For 11 sulfur vacancies in crystals that contain sulfur, the table gives the outward shift of the neighbours and defect formation energy. These are calculated values, obtained with PET-OMat-S+D3(BJ) in UPET 0.3.1.

| crystal | crystal structure | defect | mean outward shift of neighbours (Å) | defect formation energy (eV) |
|---|---|---|---|---|
| Cd6TeSe2S3 | Cm | S vacancy (site 1 of 3), cell of 35 atoms | -0.201 | 2.72 |
| LuHS | P4/nmm | S vacancy, cell of 23 atoms | 0.006 | 4.54 |
| SnS2 | CdI2 type | S vacancy, −1.2% biaxial strain in the (0001) plane, cell of 26 atoms | 0.025 | 2.04 |
| Rb2S | Pnma | S vacancy, cell of 23 atoms | 0.069 | 4.19 |
| W4SeS7 | P3m1 | S vacancy (site 5 of 7), cell of 47 atoms | -0.028 | 3.63 |
| CdHgTeS | P3m1 | S vacancy, cell of 35 atoms | 0.625 | 2.27 |
| Mo2SeS3 | P3m1 | S vacancy (site 2 of 3), cell of 23 atoms | -0.012 | 3.55 |
| HfS2 | – | S vacancy, sheet, cell of 35 atoms | 0.368 | 3.36 |
| CsGaS2 | C2/c | S vacancy, cell of 31 atoms | -0.165 | 2.57 |
| La3SO3 | R-3 | S vacancy, cell of 27 atoms | -0.011 | 5.11 |
| Bi4Te3S3 | Cm | S vacancy (site 2 of 3), cell of 29 atoms | -0.056 | 2.37 |

For these crystals, the outward shift of the neighbours does not rise or fall in any regular way with the defect formation energy. The outward shift of the neighbours ranges from -0.201 Å for the S vacancy in Cd6TeSe2S3 up to 0.625 Å for the S vacancy in CdHgTeS.

Each defect is neutral, and its energy assumes that atoms are exchanged with the pure elements.